11 crystals of space group P4/mmm. Columns: minimum direct gaps. Values calculated with PBE, run in GPAW. Mean atomic mass is not a calculated result. It follows from the formula.

```
crystal     mean atomic mass (u)  minimum direct gap (eV)
Rb2NaBiCl6                  61.6                      1.6
Cs2BaPbBr6                 109.0                      2.4
KTlI2                      124.3                      2.9
YBi2ClO4                    75.8                      1.7
CaHf2PbO6                   70.0                      3.4
Mg2TeS                      52.1                      1.2
CsLaTi2O6                   46.4                      1.7
K2TaSbO6                    47.7                      1.1
Sc2AlInN4                   36.0                      0.9
CsBaI2Cl                   111.9                      3.9
Mg2InTlH6                   37.4                      2.0
```

Where the mean atomic mass is higher, the minimum direct gap is mostly larger too. Rb2NaBiCl6 vs Mg2InTlH6: the mean atomic mass of Rb2NaBiCl6 is higher (61.6 u vs 37.4 u), its minimum direct gap smaller (1.6 eV vs 2.0 eV). Contrary to the trend. Range of minimum direct gap: from 0.9 eV for Sc2AlInN4 to 3.9 eV for CsBaI2Cl.